Table: density of states near the Fermi level and substitution energy of hafnium-doped crystals

The 11 hafnium-doped crystals in the following table were each treated with PBE in Quantum ESPRESSO, and the table shows the calculated density of states near the Fermi level and substitution energy.

```
crystal  crystal structure                      defect  DOS within 0.4 eV of the Fermi level (states/eV per atom)  substitution energy (eV)
LaB4C2                Amm2  Hf-doped, cell of 28 atoms                                                      0.186                      2.55
Zr4WC5                R-3m  Hf-doped, cell of 40 atoms                                                      0.239                     −0.12
YB2                 P6/mmm  Hf-doped, cell of 24 atoms                                                      0.305                     −0.98
Ti2CN                 R-3m  Hf-doped, cell of 28 atoms                                                      0.317                      0.24
Ta3NbC4              Pm-3m  Hf-doped, cell of 32 atoms                                                      0.330                     −0.80
Zr3TiN4               R-3m  Hf-doped, cell of 32 atoms                                                      0.357                     −0.01
TiN              rock salt  Hf-doped, cell of 32 atoms                                                      0.405                      0.21
W                      bcc  Hf-doped, cell of 32 atoms                                                      0.437                     −0.17
ZrWC                  P3m1  Hf-doped, cell of 27 atoms                                                      0.539                     −0.18
Mo                     bcc  Hf-doped, cell of 32 atoms                                                      0.638                     −0.44
TiCuSb            P6_3/mmc  Hf-doped, cell of 36 atoms                                                      0.946                      0.02
```

In this table there is no clear relation between the substitution energy and the density of states near the Fermi level.

Each defect is neutral, and its energy is calculated with the pure elements as the source or sink of atoms.